### Computed values for films that contain oxygen: surface energy and minimum direct gap

The following table gives calculated values for 13 films that contain oxygen: the surface energy and minimum direct gap, obtained with PBEsol in GPAW 26.7.0.

| crystal | crystal structure | film | surface energy (J/m²) | minimum direct gap (eV) |
|---|---|---|---|---|
| MgV2O6(110) | C2/m | 6.5 Å | 0.476 | 2.5 |
| CdO(100) | P4_2/mnm | 12.2 Å | 0.549 | 0.2 |
| ZnCdO2(11-20) | R3m | 10.1 Å | 0.735 | 0.7 |
| InCuO2(11-20) | R-3m | 6.6 Å | 0.944 | 0.4 |
| GeSnO4(100) | Cmmm | 6.5 Å | 1.032 | 1.2 |
| ScTaO4(110) | I4_1md | 9.5 Å | 1.121 | 3.7 |
| ZnSb2O6(100) | P4_2/mnm | 7.0 Å | 1.186 | 1.6 |
| HfGeO4(001) | P2/c | 4.9 Å | 1.203 | 2.6 |
| ZrO2(110) | I4_1/amd | 7.1 Å | 1.687 | 3.2 |
| TaAlO4(010) | C2/c | 10.0 Å | 1.837 | 3.2 |
| TaNO(001) | P2_1/c | 7.7 Å | 1.891 | 1.8 |
| MgZnO2(010) | C2/m | 4.5 Å | 2.064 | 0.2 |
| BeO(110) | P4_2/mnm | 11.4 Å | 4.657 | 2.0 |

The minimum direct gap does not rise or fall with the surface energy in any consistent manner here. Averaged over the 3 crystals that contain tantalum, the minimum direct gap comes to 2.9 eV, compared with 1.5 eV for the rest.